Point defects in crystals that contain indium: calculated maximum gap near the Fermi level and maximum atomic spin moment

Using PBEsol within SIESTA 5.4.2, we calculated the maximum gap near the Fermi level and maximum atomic spin moment of 9 point defects in crystals that contain indium. The results are collected in the table. The crystal structures entering these calculations had been optimized with r2SCAN.

| crystal | crystal structure | defect | max. gap near the Fermi level (eV) | max. spin moment of an atom (μB) |
|---|---|---|---|---|
| In2O3 | Ia-3 | In vacancy (site 1 of 2), cell of 39 atoms | 1.03 | 0.3 |
| In2Si2O7 | Fd-3m | Ga-doped, cell of 44 atoms | 1.75 | 0.1 |
| Sc3AlIn2N6 | P31m | Sc vacancy, cell of 35 atoms | 0.88 | 0.7 |
| ScAlInN3 | P3m1 | N vacancy (next to 3 In and 1 Sc), cell of 47 atoms | 1.03 | 0.1 |
| Sc2GaInO6 | R3 | In vacancy, cell of 39 atoms | 2.95 | 0.5 |
| InP | zinc blende | Hf-doped, cell of 32 atoms | 0.94 | 0.4 |
| InTe | – | Sb-doped, sheet, cell of 36 atoms | 0.97 | 0.4 |
| NbInO4 | P2/c | In vacancy, cell of 23 atoms | 2.67 | 1.1 |
| ScInSi2O7 | C2 | Cd-doped, cell of 44 atoms | 3.53 | 0.1 |

A comparison of the maximum atomic spin moment with the maximum gap near the Fermi level yields no discernible pattern across this set.